The table below lists 9 films with (100) faces that contain sulfur with their band gap, surface energy and ionisation energy, all calculated with r2SCAN in VASP 6.6.1.

| crystal | crystal structure | film | band gap (eV) | surface energy (J/m²) | ionisation energy (eV) |
|---|---|---|---|---|---|
| MgZn4S5(100) | Imm2 | 5.7 Å | 3.088 | 0.6 | 6.268 |
| Pb4Te3S(100) | C2/m | 7.3 Å | 0.353 | 0.6 | 5.189 |
| Pb5SeS4(100) | C2/m | 6.2 Å | 0.923 | 0.5 | 4.814 |
| ZrHfS4(100) | I-4m2 | 7.6 Å | 1.070 | 0.4 | 5.963 |
| ZrSO(100) | P4/nmm | 3.6 Å | 2.396 | 0.4 | 6.694 |
| Cd3Se2S(100) | I-4m2 | 6.5 Å | 1.903 | 0.4 | 5.910 |
| Cd5Se2S3(100) | I-4m2 | 4.2 Å | 2.281 | 0.4 | 6.001 |
| CdHg4S5(100) | Imm2 | 6.2 Å | 1.296 | 0.3 | 5.809 |
| RbKS3(100) | Cmc2_1 | 14.7 Å | 1.678 | 0.3 | 4.786 |

MgZn4S5(100) has the largest band gap in the table at 3.088 eV, and Pb4Te3S(100) the smallest band gap at 0.353 eV. There is a tendency for the ionisation energy to be higher where the band gap is larger. RbKS3(100) and Pb4Te3S(100) go against this: the band gap of RbKS3(100) is larger (1.678 eV against 0.353 eV), yet its ionisation energy is lower (4.786 eV against 5.189 eV).